Calculated elastic constant C12 and linear thermal expansion coefficient at 300 K of crystals that contain lithium

Each of the 13 crystals that contain lithium below is given with its elastic constant C12 and linear thermal expansion coefficient at 300 K. These were calculated with PBEsol in Quantum ESPRESSO 7.5.

```
crystal     structure  C12 (GPa)  linear thermal expansion at 300 K (×10⁻⁶/K)
LiNi2Si       Heusler     148.03                                         11.8
LiCoO2           R-3m     112.40                                         11.3
LiAl2Rh       Heusler     108.04                                         11.5
LiAlAu2       Heusler     103.13                                         17.6
LiAlCu2       Heusler      89.97                                         17.1
Li2GaPt         F-43m      82.86                                         15.6
LiAlAg2       Heusler      75.63                                         19.0
Li2PdSb         F-43m      68.36                                         18.3
Li2AuGe         F-43m      62.71                                         21.4
LiIO3            P6_3      36.31                                         29.1
LiCdAs   half-Heusler      34.67                                         15.9
LiYSe2           R-3m      27.60                                         20.8
Li2S     antifluorite      20.23                                         22.2
```

The elastic constant C12 and the linear thermal expansion coefficient at 300 K tend to run opposite. A higher elastic constant C12 usually comes with a smaller linear thermal expansion coefficient at 300 K. One exception is LiAlAg2 against LiCdAs. LiAlAg2 has the higher elastic constant C12 (75.63 GPa against 34.67 GPa), but its linear thermal expansion coefficient at 300 K is larger: 19.0 ×10⁻⁶/K against 15.9 ×10⁻⁶/K.

LiAlAu2 against Li2GaPt is a further exception. For LiAlAu2 the elastic constant C12 is 103.13 GPa, for Li2GaPt it is 82.86 GPa, so LiAlAu2 has the higher elastic constant C12. The linear thermal expansion coefficient at 300 K of LiAlAu2 is 17.6 ×10⁻⁶/K, which is larger than 15.6 ×10⁻⁶/K. Along LiAlCu2 89.97 GPa, LiAlAg2 75.63 GPa, LiAlAu2 103.13 GPa, one element is replaced by the next one down its group. The elastic constant C12 does not move the same way each time.